Calculations with r2SCAN, carried out in the unnamed plane-wave code, give the Fermi velocity and Poisson's ratio of the 10 crystals of three elements listed below.

```
crystal  structure  mean Fermi velocity (×10⁵ m/s)  Poisson's ratio
TiZnNi2    Heusler                             3.8            0.355
LiSc2Rh    Heusler                             4.1            0.361
TiAlAg        I4mm                             4.2            0.275
PtRhIr2       P4mm                             5.1            0.275
ZrMoN         P3m1                             5.7            0.281
Nb2SiC      P4/mmm                             6.1            0.256
Ta2SiC      P4/mmm                             7.2            0.261
HfZn2Ge     P4/mmm                             7.7            0.278
AlIr2W      P4/mmm                             8.8            0.250
AlInBi2       Amm2                             9.0            0.268
```

- LiSc2Rh has the highest Poisson's ratio in the table, 0.361, and AlIr2W the lowest Poisson's ratio, 0.250.
- In most cases, a crystal with a higher Fermi velocity has a lower Poisson's ratio.
- An exception to the tendency is found in ZrMoN and TiAlAg, where the Fermi velocity is higher for ZrMoN (5.7 ×10⁵ m/s versus 4.2 ×10⁵ m/s) while the Poisson's ratio of ZrMoN is higher (0.281 versus 0.275).